## Computed Debye temperature and density of selected crystals that contain zinc

This file covers 8 crystals that contain zinc. Their Debye temperature and density are results of calculations with r2SCAN in the unnamed plane-wave code, not measured values.

```
crystal              elastic Debye temperature (K)  density (g/cm³)
Zn3Mo (Cu3Au type)                          437.75             8.66
TiZn2 (cubic Laves)                         461.84             6.70
YZn2 (cubic Laves)                          325.90             6.47
ZnGeSb2 (I-42d)                             259.61             5.56
Zn3CdTe2Se2 (Fmm2)                          226.47             5.54
ZnAg2SnS4 (Pmn2_1)                          227.03             4.77
ZnGeP2 (I-42d)                              443.37             4.17
Zn3Si2GeP6 (C2)                             487.22             3.68
```

Zn3Si2GeP6 shows the highest Debye temperature in the set, 487.22 K, while Zn3CdTe2Se2 shows the lowest, 226.47 K. The density does not follow the Debye temperature in any evident way within this set. Zn3Mo and ZnGeP2 differ little in the Debye temperature, at 437.75 K and 443.37 K, but their density, 8.66 g/cm³ and 4.17 g/cm³, is distinctly different.